Point defects in crystals that contain selenium: calculated maximum shift of a host atom, outward shift of the neighbours and defect formation energy

This table reports calculated maximum shift of a host atom, outward shift of the neighbours and defect formation energy for 12 point defects in crystals that contain selenium. The calculations used MACE-MPA-0+D3(BJ) in MACE.

```
crystal      crystal structure                                                                                    defect  max. shift of a host atom (Å)  mean outward shift of neighbours (Å)  defect formation energy (eV)
Be4CdSe4S                 Imm2                                               Be vacancy (next to 4 Se), cell of 29 atoms                           0.16                                   0.0                          2.66
Cd4Hg2Se3S3                 Cm                                                Cd vacancy (site 4 of 4), cell of 23 atoms                           0.33                                  −0.2                          2.66
In4Se3S                   P3m1                                                Se vacancy (site 3 of 3), cell of 31 atoms                           0.32                                  −0.3                          2.47
Cd2TeSe                    R3m                                         Cd-on-Te antisite (site 2 of 2), cell of 32 atoms                           0.35                                  −0.1                          2.36
Al6Se5S                     Cm                                                Al vacancy (site 6 of 6), cell of 35 atoms                           1.15                                  −0.7                          1.87
BiSbTe2Se                  R3m             Sb-on-Bi antisite, +2.4% biaxial strain in the (0001) plane, cell of 35 atoms                           0.09                                  −0.1                          0.33
GeSn2Se4S2                   –                                  Sn-on-Se antisite (site 3 of 4), sheet, cell of 27 atoms                           0.80                                   0.2                          0.30
WMoSe4                    Pmmn                                                        W-on-Mo antisite, cell of 24 atoms                           0.12                                   0.0                          0.26
InSbTe2Se                  R3m                                         Te-on-Se antisite (3-fold site), cell of 30 atoms                           0.06                                   0.1                          0.20
GeSb2Te2Se2                  –                                 Ge-on-Sb antisite (next to 6 Te), sheet, cell of 28 atoms                           0.13                                  −0.1                         −0.13
Ga4Se3S                   P3m1  S-on-Se antisite (site 2 of 3), +2% biaxial strain in the (0001) plane, cell of 32 atoms                           0.03                                   0.0                         −0.21
In2TeSe                 Pmn2_1                                         Se-on-Te antisite (site 1 of 2), cell of 32 atoms                           0.08                                  −0.1                         −0.43
```

The data show a tendency for the defect formation energy to be higher in crystals whose maximum shift of a host atom is larger. The Sn-on-Se antisite in GeSn2Se4S2 and the Be vacancy in Be4CdSe4S run counter to this trend. The maximum shift of a host atom is 0.80 Å for the Sn-on-Se antisite in GeSn2Se4S2 and 0.16 Å for the Be vacancy in Be4CdSe4S, whereas the defect formation energy is 0.30 eV and 2.66 eV, so that the defect formation energy of the Sn-on-Se antisite in GeSn2Se4S2 is lower despite its larger maximum shift of a host atom. The maximum shift of a host atom of the Al vacancy in Al6Se5S, 1.15 Å, is the largest maximum shift of a host atom in the set. At the other end lies the S-on-Se antisite in Ga4Se3S, with 0.03 Å. The defects are neutral, and their energies refer to atoms exchanged with the pure elements.